# Point defects in crystals that contain carbon: density of states near the Fermi level and change in volume per atom

For 13 point defects in crystals that contain carbon, we calculated density of states near the Fermi level and change in volume per atom with r2SCAN, using the unnamed code. The results are given in the following table.

```
crystal   crystal structure                      defect  DOS within 0.4 eV of the Fermi level (states/eV per atom)  change in volume (%)
TaNbC2                 C2/m   V-doped, cell of 32 atoms                                                      0.339                 −1.00
MoSi7C8                 R3m                     12.5% N                                                      0.208                 −0.89
Ti3AlC                Pm-3m  Ga-doped, cell of 40 atoms                                                      0.636                 −0.19
HfNbCN                  R3m                    7.69% Zr                                                      0.308                  0.14
Mo2C                  P-31m   B-doped, cell of 27 atoms                                                      0.599                  0.59
HfWCN                  P3m1   B-doped, cell of 36 atoms                                                      0.380                  0.60
Zr3CN2                 C2/m   B-doped, cell of 24 atoms                                                      0.263                  0.99
YTaC2                  R-3m  Hf-doped, cell of 28 atoms                                                      0.185                  1.07
Nb2Si3C5               P3m1                    8.33% Sb                                                      0.324                  2.03
ZrHf7CN7                 Cm   S-doped, cell of 32 atoms                                                      0.224                  2.96
VC                rock salt                      25% Ti                                                      0.480                  3.20
Ti3CN2                 C2/m  As-doped, cell of 36 atoms                                                      0.348                  4.25
ZrV2CN2                P3m1                       25% S                                                      0.637                  9.23
```

The density of states near the Fermi level does not follow the change in volume per atom in any evident way for this set of crystals. The highest density of states near the Fermi level in the table belongs to ZrV2CN2 with 25% S, at 0.637 states/eV per atom, and the lowest to Hf-doped YTaC2, at 0.185 states/eV per atom. Although B-doped Mo2C and B-doped HfWCN are very close in change in volume per atom, at 0.59 % and 0.60 %, their values of the density of states near the Fermi level, 0.599 states/eV per atom and 0.380 states/eV per atom, are clearly apart.